Calculated density of states near the Fermi level and volume per atom for 10 crystals that contain strontium. Method: PBEsol. Code: VASP.

| crystal | structure | DOS within 0.2 eV of the Fermi level (states/eV per atom) | volume per atom (Å³) |
|---|---|---|---|
| Ba3Sr | P6_3/mmc | 1.603 | 57.08 |
| Sr4LiMg | I422 | 1.123 | 42.60 |
| Sr2TlAsCl2 | P-6m2 | 0.635 | 31.08 |
| Sr2Cu2SiGe | Pmm2 | 0.574 | 22.37 |
| SrPd2As2 | P4/nmm | 0.487 | 19.45 |
| SrNbAl2O6 | R32 | 0.484 | 10.16 |
| SrTiFe2O6 | R32 | 0.438 | 10.43 |
| SrZrFe2O6 | R32 | 0.426 | 10.64 |
| Sr2MgReO6 | I4/m | 0.416 | 12.20 |
| SrHfFe2O6 | R32 | 0.414 | 10.58 |

Density of states near the Fermi level and volume per atom tend to rise together here. There are exceptions. One case that does not fit: SrNbAl2O6 against Sr2MgReO6. The density of states near the Fermi level of SrNbAl2O6 is higher (0.484 states/eV per atom against 0.416 states/eV per atom). Its volume per atom is smaller (10.16 Å³ against 12.20 Å³). Largest value of density of states near the Fermi level is for Ba3Sr (1.603 states/eV per atom). Smallest is for SrHfFe2O6 (0.414 states/eV per atom). Split the table. The 5 crystals that contain oxygen have a mean density of states near the Fermi level of 0.436 states/eV per atom. The remaining ones have 0.884 states/eV per atom. Down the group, density of states near the Fermi level goes down every step: SrTiFe2O6 0.438 states/eV per atom, SrZrFe2O6 0.426 states/eV per atom, SrHfFe2O6 0.414 states/eV per atom.